In the table, 6 crystals that contain tungsten are given with their maximum zone-centre phonon frequency without LO shift and density, which were obtained from r2SCAN calculations in VASP.

| crystal | structure | max. phonon at Γ, no LO shift (cm⁻¹) | density (g/cm³) |
|---|---|---|---|
| AgW3 | Fm-3m | 169.08 | 16.852 |
| RuW2 | P-3m1 | 181.36 | 16.912 |
| TaW2Mo | P2/m | 243.59 | 16.527 |
| HfWSi | P3m1 | 434.53 | 12.173 |
| TaWN2 | Pmm2 | 603.50 | 15.499 |
| WMoO6 | P4mm | 1028.95 | 5.559 |

In general, the maximum zone-centre phonon frequency without LO shift is lower where the density is higher. An exception is found for RuW2 and AgW3: the density of RuW2 is higher (16.912 g/cm³ against 16.852 g/cm³), yet its maximum zone-centre phonon frequency without LO shift is higher (181.36 cm⁻¹ against 169.08 cm⁻¹). Of all crystals in the table, WMoO6 has the lowest density (5.559 g/cm³) and RuW2 the highest (16.912 g/cm³).